## Computed gap between filled and empty levels, change in volume per atom and distance to the site's neighbours for point defects in crystals that contain hafnium

For 8 point defects in crystals that contain hafnium, the gap between filled and empty levels, change in volume per atom and distance to the site's neighbours were calculated with r2SCAN using VASP, and the results are given in the following table.

```
crystal        crystal structure                                                                defect  gap between filled and empty levels (eV)  change in volume (%)  mean distance to neighbours (Å)
Ba2ZrHfO6                  Fm-3m                                             K-doped, cell of 40 atoms                                      0.00                -0.165                             3.01
Hf3N4                      I-43d                                            Ge-doped, cell of 28 atoms                                      0.00                 5.215                             2.55
HfSiC2                       R3m  Y-doped, +2.25% biaxial strain in the (0001) plane, cell of 28 atoms                                      0.72                 0.992                             2.30
Ba4Zr2HfTiO12               I4mm                                                               8.33% N                                      1.00                 1.823                             2.16
SrHfO3                      Cmcm                                                               8.33% N                                      0.59                 1.053                             2.16
Hf2Si3C5                    P3m1                                            Zr-doped, cell of 40 atoms                                      1.46                 0.202                             2.12
HfTi2Si3C6                  P31m                                                               16.7% B                                      0.04                 2.548                             2.09
Hf2CN4                     P-3m1                                            Sn-doped, cell of 28 atoms                                      2.03                 0.777                             2.09
```

Splitting the table gave a mean gap between filled and empty levels of 1.06 eV for the 4 crystals that contain carbon and of 0.40 eV for the others. The gap between filled and empty levels and the distance to the site's neighbours generally moved in opposite directions: a larger gap between filled and empty levels mostly went with a smaller distance to the site's neighbours. This tendency did not hold for Ba4Zr2HfTiO12 with 8.33% N and HfTi2Si3C6 with 16.7% B. Although Ba4Zr2HfTiO12 with 8.33% N had the larger gap between filled and empty levels (1.00 eV against 0.04 eV), its distance to the site's neighbours of 2.16 Å was larger than the 2.09 Å of HfTi2Si3C6 with 16.7% B.